The table lists the effective hole mass, minimum direct gap, effective electron mass and volume per atom of 7 crystals of three elements, calculated with PW91 in SIESTA.

| crystal | hole mass (mₑ) | minimum direct gap (eV) | electron mass (mₑ) | volume per atom (Å³) |
|---|---|---|---|---|
| GaInP2 (R3m) | 0.132 | 0.48 | 0.06 | 24.06 |
| Al3Sb2As (I-4m2) | 0.171 | 0.93 | 0.10 | 28.23 |
| Pb6SeS5 (P-6m2) | 0.302 | 1.36 | 0.27 | 33.84 |
| YGaN2 (P-4m2) | 1.493 | 1.66 | 0.22 | 15.12 |
| AlInO3 (R-3c) | 2.099 | 1.87 | 0.27 | 10.34 |
| Mg6ZnS7 (R-3m) | 0.896 | 2.28 | 0.39 | 18.01 |
| LiBO2 (P2_1/c) | 2.241 | 5.43 | 0.62 | 9.72 |

The volume per atom is largest for Pb6SeS5, at 33.84 Å³, and smallest for LiBO2, at 9.72 Å³. The effective hole mass tends to fall as the volume per atom rises across the table. Contrary to this tendency, the effective hole mass of Pb6SeS5 (0.302 mₑ) is larger than that of GaInP2 (0.132 mₑ), even though the volume per atom of Pb6SeS5 (33.84 Å³) is larger than that of GaInP2 (24.06 Å³).